Computed density of states near the Fermi level and work function for films with (0001) faces

The table below lists the calculated density of states near the Fermi level and work function of 7 films with (0001) faces. All values were obtained with RPBE in VASP. Before these calculations, the structures had been relaxed with PBE.

| crystal | crystal structure | film | DOS within 0.2 eV of the Fermi level (states/eV per atom) | work function (eV) |
|---|---|---|---|---|
| Ir(0001) | hcp | 20.0 Å | 1.4 | 5.42 |
| Ni3S2(0001) | R32 | 4.8 Å | 1.3 | 5.15 |
| GaRu3(0001) | P6_3/mmc | 6.5 Å | 1.2 | 4.59 |
| NbSi2(0001) | P6_422 | 8.8 Å | 0.8 | 3.89 |
| CuWSi(0001) | – | 9 Å, Cu at the surface | 0.7 | 4.70 |
| WSiSn(0001) | – | 9 Å, Sn at the surface | 0.7 | 3.49 |
| WSiAs(0001) | – | 9 Å, As at the surface | 0.6 | 4.04 |

The density of states near the Fermi level and the work function largely move together, so a higher density of states near the Fermi level mostly comes with a larger work function. An exception is NbSi2(0001): its density of states near the Fermi level is higher than that of CuWSi(0001) (0.8 states/eV per atom against 0.7 states/eV per atom), yet its work function is smaller (3.89 eV against 4.70 eV). Of the entries, 4 crystals contain silicon, and their mean density of states near the Fermi level is 0.7 states/eV per atom, whereas the remaining crystals average 1.3 states/eV per atom.